The following values of effective electron mass and density were computed for 7 crystals of space group P3m1. All calculations were performed with TPSS in VASP.

```
crystal    electron mass (mₑ)  density (g/cm³)
Zn2CdS3                  0.16              4.3
Mg2HgSeS2                0.13              4.3
YScInN3                  0.46              6.2
Al3As2P                  0.32              3.2
HfTiSi4C6                0.88              4.8
Ga3InN4                  0.09              6.2
InAlN2                   0.13              5.4
```

If the crystals are sorted by effective electron mass, the values of density show no recognisable trend. If the crystals that contain indium are taken separately, 3 in number, their mean density is found to be 5.9 g/cm³, compared with 4.2 g/cm³ for the remainder. Whether all of these crystals can actually be made is not shown by calculations of this kind, and some exist only on paper.